### Crystals that contain oxygen: calculated density and volume per atom

For 9 crystals that contain oxygen, the density and volume per atom were calculated in UPET 0.3.1 at the PET-OMat-S level and are listed below. Mean atomic mass in the table comes from the chemical formula, not from the calculations.

```
crystal	density (g/cm³)	volume per atom (Å³)	mean atomic mass (u)
HfTi2GeO8 (P422)	6.49	10.1	40
Al8C4S3O (R3m)	2.58	15.1	24
Li3Ni2SbO6 (C2/c)	4.99	9.9	30
YCrO4 (I4_1/a)	4.70	12.1	34
WMo2TeO12 (P4)	5.27	13.7	43
Y2ScAlO6 (Fm-3m)	5.00	11.5	35
Si3SnO8 (P2/m)	5.04	9.1	28
BaY2NiO5 (Immm)	5.99	14.0	50
HfSn3O8 (P2/m)	7.25	12.7	55
```

At the top of the density range sits HfSn3O8 with 7.25 g/cm³. At the bottom is Al8C4S3O with 2.58 g/cm³. Density and mean atomic mass tend to rise together here, with some exceptions.

Compare Si3SnO8 with YCrO4. The density of Si3SnO8 is higher (5.04 g/cm³ against 4.70 g/cm³), yet its mean atomic mass (28 u) is lower than that of YCrO4 (34 u). Why is YCrO4 less dense than Si3SnO8 when its atoms are heavier? Each atom takes up more room, 12.1 Å³ against 9.1 Å³, and that accounts for it.